This table holds the volume per atom and formation energy that I calculated for 14 crystals of space group P-3m1 that contain nitrogen. The calculations were done with r2SCAN in GPAW 26.7.0.

| crystal | volume per atom (Å³) | formation energy (eV/atom) |
|---|---|---|
| WMo2N3 | 10.0 | −0.4051 |
| CrMoN2 | 9.0 | −0.4558 |
| HfW2MoN4 | 10.4 | −0.5956 |
| Ti4V2CN | 13.1 | −0.6529 |
| Ti4Mo2CN | 13.3 | −0.6715 |
| Ti4Ta2CN | 14.1 | −0.7439 |
| TaMoN2 | 10.4 | −0.7582 |
| Hf2Ti4CN | 15.1 | −0.7614 |
| HfWN2 | 10.9 | −0.8395 |
| HfMoN2 | 10.9 | −0.9354 |
| HfCrN2 | 10.6 | −1.0884 |
| YAl5N6 | 9.3 | −1.3284 |
| Hf4Ta2CN5 | 11.4 | −1.4912 |
| Ti3CN2 | 9.7 | −1.6478 |

No clear connection between the formation energy and the volume per atom shows up in these results. Averaged over the 5 crystals that contain titanium, the volume per atom is 13.1 Å³, against 10.3 Å³ for the remaining ones.

Whether every crystal listed here can actually be made is not settled by calculations of this kind. Some are known only on paper.